# Worked example: volume per atom, effective electron mass and band gap of crystals that contain tin

The table below lists the calculated volume per atom, effective electron mass and band gap of 6 crystals that contain tin, obtained with LDA in CP2K 2026.2.

```json
[
  {"crystal": "TiSi2SnO8 (P-4m2)", "volume per atom (Å³)": 20.80, "electron mass (mₑ)": 1.01, "band gap (eV)": 3.854},
  {"crystal": "Ti2SnPb3O9 (P4mm)", "volume per atom (Å³)": 12.61, "electron mass (mₑ)": 0.75, "band gap (eV)": 1.507},
  {"crystal": "ZrSnS4 (P3m1)", "volume per atom (Å³)": 21.43, "electron mass (mₑ)": 0.49, "band gap (eV)": 0.661},
  {"crystal": "MgSnO2 (Aem2)", "volume per atom (Å³)": 13.00, "electron mass (mₑ)": 0.37, "band gap (eV)": 1.041},
  {"crystal": "ZnCdSn4O10 (Amm2)", "volume per atom (Å³)": 13.25, "electron mass (mₑ)": 0.20, "band gap (eV)": 0.794},
  {"crystal": "Sn3N4 (I-43d)", "volume per atom (Å³)": 14.30, "electron mass (mₑ)": 0.11, "band gap (eV)": 0.616}
]
```

The band gap ranges from 0.616 eV for Sn3N4 up to 3.854 eV for TiSi2SnO8. Next, set band gap against effective electron mass. On the whole, the crystals with a larger band gap are those with a larger effective electron mass. Against the tendency, MgSnO2 combines a larger band gap than ZrSnS4 (1.041 eV against 0.661 eV) with an effective electron mass that is smaller (0.37 mₑ against 0.49 mₑ).